The table summarizes r2SCAN+rVV10 results from the unnamed code for the minimum direct gap, formation energy and density of 8 crystals of space group Cm. The mean atomic mass is not a calculated result but follows directly from the chemical formula.

```
crystal,minimum direct gap (eV),formation energy (eV/atom),density (g/cm³),mean atomic mass (u)
BiSb5Te6Se3,0.2,-0.221,6.431,121.4
Ge7SnSe8,1.0,-0.243,5.402,78.7
W2Mo2Te5Se2S,1.0,-0.392,8.180,115.6
LaScTa2S8,1.1,-1.526,4.703,66.9
AgCNO,2.6,-0.275,4.553,37.5
CuCNO,2.8,-0.302,3.510,26.4
AlGa2BN4,3.3,-0.877,5.012,29.2
La3ScO6,4.0,-3.704,5.955,55.8
```

The minimum direct gap and the mean atomic mass tend to run counter to each other, with a larger minimum direct gap generally accompanied by a lower mean atomic mass. Not every crystal follows this pattern. Compare La3ScO6 and CuCNO, whose minimum direct gap values are 4.0 eV and 2.8 eV, respectively. Although the minimum direct gap of La3ScO6 is larger, its mean atomic mass (55.8 u) is higher than that of CuCNO (26.4 u). Of all entries, La3ScO6 shows the largest minimum direct gap, 4.0 eV, and BiSb5Te6Se3 the smallest, 0.2 eV.